Calculations with PBE, carried out in SIESTA, provided the ionisation energy and band gap of the 10 films that contain silicon given in the table.

<table>
<tr><th>crystal</th><th>crystal structure</th><th>film</th><th>ionisation energy (eV)</th><th>band gap (eV)</th></tr>
<tr><td>TiSiC2(10-10)</td><td>P6_3mc</td><td>13.8 Å</td><td>3.0</td><td>0.31</td></tr>
<tr><td>Si2Ge3Sn(010)</td><td>Imm2</td><td>12.3 Å, H-capped</td><td>4.2</td><td>0.69</td></tr>
<tr><td>SiGe(100)</td><td>Pnma</td><td>13.1 Å, H-capped</td><td>4.3</td><td>0.55</td></tr>
<tr><td>Si2Ge(010)</td><td>Imma</td><td>17.5 Å, H-capped</td><td>4.4</td><td>0.78</td></tr>
<tr><td>MgSiN2(11-20)</td><td>P3m1</td><td>4.7 Å</td><td>5.0</td><td>1.46</td></tr>
<tr><td>Ga2SiTe(11-20)</td><td>P3m1</td><td>4.1 Å</td><td>5.1</td><td>1.47</td></tr>
<tr><td>ZnSiN2(11-20)</td><td>P3m1</td><td>9.2 Å</td><td>5.1</td><td>1.11</td></tr>
<tr><td>SiC(110)</td><td>zinc blende</td><td>9.3 Å, H-capped</td><td>5.1</td><td>2.05</td></tr>
<tr><td>SiO2(110)</td><td>C222_1</td><td>13.2 Å</td><td>6.5</td><td>1.47</td></tr>
<tr><td>Cs2SiF6(110)</td><td>Fm-3m</td><td>9.4 Å</td><td>7.6</td><td>6.81</td></tr>
</table>

Where the ionisation energy is higher, the band gap is mostly larger too. One deviation from the trend is found when SiO2(110) is compared with SiC(110): with a higher ionisation energy (6.5 eV against 5.1 eV), SiO2(110) nevertheless has a band gap that is smaller (1.47 eV against 2.05 eV). With 6.81 eV, Cs2SiF6(110) has the largest band gap of all crystals in the table, whereas the band gap of TiSiC2(10-10) is smallest, at 0.31 eV.